**Table of lattice parameter a and density for crystals of space group Pnnm that contain sulfur**

The lattice parameter a and density shown for these 6 crystals of space group Pnnm that contain sulfur come from PET-MAD-S 1.6 calculations run in UPET 0.3.1. Mean atomic masses come from the chemical formulas, not from the calculations.

```
crystal   a (Å)  density (g/cm³)  mean atomic mass (u)
OsS2       4.55            9.016                  84.8
Bi2SO2     3.89            8.934                  96.4
FeS2       4.42            4.931                  40.0
Mg3Al2S6   6.05            2.366                  29.0
Mg3B2S6    5.65            2.350                  26.1
AlS        5.46            2.143                  29.5
```

The lattice parameter a ranges from 3.89 Å for Bi2SO2 to 6.05 Å for Mg3Al2S6. Crystals with a larger lattice parameter a tend to have a lower mean atomic mass, though not in every case. OsS2 has a larger lattice parameter a than FeS2 (4.55 Å against 4.42 Å). Its mean atomic mass, at 84.8 u, is nevertheless higher than the 40.0 u of FeS2.